Here we look at 14 crystals of space group Amm2. For each of them the table gives the density of states near the Fermi level, density and mean nearest-neighbour distance, calculated with PBE in CP2K 2026.2.

| crystal | DOS within 0.2 eV of the Fermi level (states/eV per atom) | density (g/cm³) | mean nearest-neighbour distance (Å) |
|---|---|---|---|
| Si2Ge3C3 | 0.27 | 4.35 | 1.897 |
| Y2GaSn2Sb | 0.39 | 6.37 | 3.036 |
| ZrTiSi4 | 0.23 | 4.46 | 2.547 |
| Al2NiCu2Ag3 | 0.36 | 7.88 | 2.640 |
| TaMoSi2Ge2 | 0.29 | 8.77 | 2.693 |
| Ta3Nb3Zn4 | 0.92 | 10.75 | 2.552 |
| TiWSi4 | 0.56 | 6.75 | 2.563 |
| Ta2Nb3P5 | 0.20 | 8.25 | 2.542 |
| TiMoSi4 | 0.57 | 4.94 | 2.501 |
| Ca2InAg | 0.84 | 4.30 | 3.121 |
| LiBC5 | 0.02 | 1.96 | 1.591 |
| Ni5PtSi3 | 0.25 | 8.75 | 2.301 |
| Al4Ag3 | 0.31 | 5.90 | 2.728 |
| TiNbAl3RhRu4 | 0.41 | 8.37 | 2.588 |

The density of Ta3Nb3Zn4, 10.75 g/cm³, is the highest in the table, while that of LiBC5, 1.96 g/cm³, is the lowest. For these crystals the density of states near the Fermi level does not follow the density in any clear way.

The density is almost the same for Si2Ge3C3 and Ca2InAg, at 4.35 g/cm³ and 4.30 g/cm³. Their densities of states near the Fermi level, 0.27 states/eV per atom and 0.84 states/eV per atom, differ clearly. If we take the 3 crystals that contain tantalum, their mean density is 9.26 g/cm³. For the remaining crystals it is 5.82 g/cm³. With PBE, calculated volumes are usually a little too large, so the densities come out a little too low.